The table below lists mean nearest-neighbour distance, surface energy and work function for 11 films that contain ruthenium, all calculated with PBEsol in Quantum ESPRESSO 7.5.

| crystal | crystal structure | film | mean nearest-neighbour distance (Å) | surface energy (J/m²) | work function (eV) |
|---|---|---|---|---|---|
| YMgRu(010) | Cmcm | 13.6 Å | 2.75 | 1.5 | 3.40 |
| Al4NiRu(11-20) | R-3m | 8.1 Å | 2.42 | 1.6 | 4.53 |
| HfTiCuRu(110) | P4mm | 4.4 Å | 2.49 | 1.9 | 4.13 |
| Al2Ru(110) | I4/mmm | 13.3 Å | 2.55 | 2.0 | 4.50 |
| Co3Ru(0001) | P6_3/mmc | 6.0 Å | 2.43 | 2.7 | 5.12 |
| PtRu(11-20) | WC type | 5.5 Å | 2.56 | 2.8 | 5.01 |
| NiRu2(11-20) | P-3m1 | 3.9 Å | 2.42 | 2.9 | 4.45 |
| ZrRuN2(11-20) | R-3m | 6.6 Å | 2.10 | 2.9 | 4.05 |
| RhRu(11-20) | R-3m | 6.7 Å | 2.54 | 3.1 | 4.48 |
| PtRu2(110) | C2/m | 10.4 Å | 2.56 | 3.2 | 4.72 |
| IrRu(11-20) | R-3m | 6.7 Å | 2.57 | 3.4 | 4.57 |

At one end of the mean nearest-neighbour distance range we find YMgRu(010) with 2.75 Å, and at the other end ZrRuN2(11-20) with 2.10 Å. Knowing the mean nearest-neighbour distance of a crystal here tells you little about its work function.